For 19 crystals that contain silicon, volume per atom and density were calculated with LDA using SIESTA 5.4.2. The results are listed below. Mean atomic mass is taken from the formula and is not an output of the calculations.

| crystal | volume per atom (Å³) | density (g/cm³) | mean atomic mass (u) |
|---|---|---|---|
| Si3Sn3N8 (Pm) | 13.0 | 5.0 | 39.5 |
| CoPt3Si3Ge (Pm) | 14.2 | 11.7 | 100.1 |
| HfTiSi4 (Amm2) | 14.6 | 6.4 | 56.4 |
| MgZnSi2Sb2As2 (C2) | 25.1 | 4.5 | 67.4 |
| Si5GeC4 (R3m) | 12.0 | 3.6 | 26.1 |
| Ti3VSi8 (C222) | 13.2 | 4.4 | 34.9 |
| CoSi (CsCl type) | 10.2 | 7.1 | 43.5 |
| Si3Ge3Sb8 (Pm) | 31.8 | 4.8 | 91.2 |
| Zr2Si3Sn2C3 (R3m) | 15.9 | 5.6 | 54.0 |
| ZnSiN2 (P3m1) | 10.2 | 5.0 | 30.4 |
| SiPbP2 (I-42d) | 21.5 | 5.7 | 74.3 |
| NiPdSiGe (P2_1) | 13.7 | 8.1 | 66.5 |
| VSiO4 (I4_1md) | 8.6 | 4.6 | 23.8 |
| TiTaSi3Ge (C2) | 14.2 | 7.5 | 64.3 |
| SiGe2 (I4_1/amd) | 21.7 | 4.4 | 57.8 |
| CdSiSb2 (I-42d) | 29.3 | 5.4 | 96.0 |
| TiNbSi4 (Amm2) | 14.0 | 5.0 | 42.2 |
| Si3Ge2C (Cmc2_1) | 16.5 | 4.0 | 40.3 |
| Ni2Pd5Si2Ge2 (P3m1) | 14.2 | 9.1 | 77.4 |

The largest volume per atom in the table belongs to Si3Ge3Sb8 at 31.8 Å³, the smallest to VSiO4 at 8.6 Å³. The table shows a tendency for volume per atom to be larger where mean atomic mass is higher. The tendency does not hold for NiPdSiGe and Si3Ge2C. With mean atomic mass values of 66.5 u and 40.3 u, the volume per atom of NiPdSiGe is smaller: 13.7 Å³ against 16.5 Å³. The 3 crystals that contain antimony have a mean volume per atom of 28.7 Å³. The others average 14.2 Å³. The mean atomic mass of MgZnSi2Sb2As2 is 67.4 u, close to 66.5 u for NiPdSiGe. Their volume per atom values, 25.1 Å³ and 13.7 Å³, are clearly apart.

LDA typically underestimates volumes slightly, so the resulting densities are slightly high. Some of these crystals exist only on paper. Calculations of this kind cannot show whether all of them can be made.